### Calculated density of states near the Fermi level, defect formation energy and outward shift of the neighbours of point defects in crystals that contain carbon

For 6 point defects in crystals that contain carbon, the density of states near the Fermi level, defect formation energy and outward shift of the neighbours below were computed with PBEsol using Quantum ESPRESSO 7.5.

| crystal | crystal structure | defect | DOS within 0.4 eV of the Fermi level (states/eV per atom) | defect formation energy (eV) | mean outward shift of neighbours (Å) |
|---|---|---|---|---|---|
| TaC | P6_3mc | C vacancy (site 1 of 2), cell of 31 atoms | 0.4 | 1.287 | −0.162 |
| Zr2Al4C5 | R-3m | Zr vacancy, cell of 32 atoms | 0.3 | 8.790 | 0.116 |
| TiNbCN | P4/mmm | Ti-on-Nb antisite, cell of 32 atoms | 0.4 | −0.985 | −0.028 |
| TaNbC2 | P4/mmm | Ta vacancy, cell of 31 atoms | 0.3 | 4.990 | 0.021 |
| Ti2C | Fd-3m | C vacancy, cell of 23 atoms | 0.7 | 3.134 | 0.017 |
| Ti3WC4 | R-3m | W vacancy, cell of 31 atoms | 0.3 | 4.514 | 0.022 |

The defect formation energy mostly rises with the outward shift of the neighbours: a larger outward shift of the neighbours tends to come with a higher defect formation energy. Compare the Ti-on-Nb antisite in TiNbCN and the C vacancy in TaC: the outward shift of the neighbours is −0.028 Å against −0.162 Å, so larger for the Ti-on-Nb antisite in TiNbCN, but the defect formation energy of the Ti-on-Nb antisite in TiNbCN, −0.985 eV, is lower than the 1.287 eV of the C vacancy in TaC. The highest defect formation energy belongs to the Zr vacancy in Zr2Al4C5 (8.790 eV), the lowest to the Ti-on-Nb antisite in TiNbCN (−0.985 eV). All defects are neutral. Energies refer to exchange of atoms with the pure elements.